Listed are 14 crystals of two elements with their shear modulus and density, as calculated with SevenNet-l3i5 in SevenNet 0.13.0.

| crystal | shear modulus (GPa) | density (g/cm³) |
|---|---|---|
| ScN (zinc blende) | 46 | 3.338 |
| Sc6O (P-31m) | 41 | 3.341 |
| SrS (rock salt) | 26 | 3.567 |
| GaP (zinc blende) | 38 | 4.008 |
| SiO2 (rutile) | 178 | 4.135 |
| TiO2 (fluorite) | 64 | 4.684 |
| PdP2 (C2/c) | 28 | 5.434 |
| ZrSi (Pnma) | 69 | 5.545 |
| Sn2Te5 (C2/m) | 7 | 5.961 |
| RuSi (P2_13) | 58 | 7.998 |
| ZrCo3 (Cu3Au type) | 43 | 8.415 |
| TiRu (CsCl type) | 67 | 8.430 |
| TiMo6 (Fmmm) | 38 | 9.274 |
| WMo3 (P2/m) | 54 | 12.229 |

In this set, the density does not follow the shear modulus in any clear way. Averaged over the 3 crystals that contain oxygen, the density is 4.053 g/cm³. For the rest it is 6.745 g/cm³.